# Crystals of three elements: effective hole mass and band gap

For 15 crystals of three elements I ran WC calculations in GPAW 26.7.0 to get the effective hole mass and band gap. The values are in the table. The crystal structures had been relaxed with PBE before these calculations. Unlike the other columns, the mean atomic mass is not computed but read off the formula.

\begin{tabular}{lrrrr}
\hline
crystal & structure & hole mass (mₑ) & mean atomic mass (u) & band gap (eV) \\
\hline
NbBiO4 & P-4m2 & 0.64 & 61 & 0.351 \\
NbAlC2 & P6\_3mc & 0.72 & 36 & 0.484 \\
ZrSn3S8 & R-3m & 0.95 & 59 & 0.512 \\
In3SbS4 & I-43m & 0.51 & 74 & 0.551 \\
BaSc2Si2 & P4mm & 1.64 & 57 & 0.567 \\
ZrSiC2 & P3m1 & 1.15 & 36 & 1.056 \\
CdPbS2 & P3m1 & 0.77 & 96 & 1.141 \\
CdZnS2 & P3m1 & 0.36 & 60 & 1.143 \\
LaNbO4 & P-4m2 & 6.16 & 49 & 1.333 \\
NbBiO4 & Cmmm & 0.37 & 61 & 1.387 \\
TiSiO4 & P-42\_1m & 1.92 & 23 & 1.558 \\
ScNbO4 & P-4m2 & 1.41 & 34 & 1.852 \\
BaTiO3 & R3m & 1.56 & 47 & 2.557 \\
BiVO4 & I4\_1/amd & 0.86 & 54 & 2.559 \\
SiGeO4 & C222\_1 & 2.57 & 27 & 4.245 \\
\hline
\end{tabular}

Crystals with a larger effective hole mass mostly have a lower mean atomic mass, though not in every case. One exception is BaSc2Si2: its effective hole mass is larger than that of NbAlC2 (1.64 mₑ against 0.72 mₑ), yet its mean atomic mass is higher (57 u against 36 u). I get the smallest effective hole mass for CdZnS2 (0.36 mₑ) and the largest effective hole mass for LaNbO4 (6.16 mₑ).